# Table of Debye temperature, band gap and Young's modulus for crystals that contain oxygen

This table lists the Debye temperature, band gap and Young's modulus of 12 crystals that contain oxygen. All values were calculated with WC in SIESTA.

```
crystal     structure  elastic Debye temperature (K)  band gap (eV)  Young's modulus (GPa)
Ba2ZrSnO6       Fm-3m                          514.3           3.70                    238
TaNbP2O10        P4mm                          547.7           3.08                    181
BaSrTiSnO6      F-43m                          578.8           2.86                    262
HfGeO4          I-4m2                          401.0           2.65                    146
BaSrO2          P-6m2                          342.7           2.57                    111
BaO         NiAs type                          281.3           2.32                     88
Zr2N2O         I4/mmm                          377.2           1.50                    101
Sr2ZrPbO6      P4/mmm                          468.8           1.44                    196
Cu2O            Pn-3m                           84.3           0.51                      6
SnO2         P4_2/mnm                          493.0           0.45                    207
NiO          P4_2/mmc                          414.8           0.00                    124
K2TaBiO6        Fm-3m                          519.2           0.00                    234
```

Crystals with a higher Young's modulus tend to have a higher Debye temperature as well. Ba2ZrSnO6 and TaNbP2O10 break the pattern. Ba2ZrSnO6 has the higher Young's modulus, at 238 GPa against 181 GPa. Its Debye temperature, 514.3 K, is lower than the 547.7 K of TaNbP2O10. Among the crystals that contain tin, 3 in all, the mean Young's modulus is 236 GPa. Among the others it is 132 GPa. The highest Young's modulus belongs to BaSrTiSnO6 (262 GPa). The lowest Young's modulus belongs to Cu2O (6 GPa).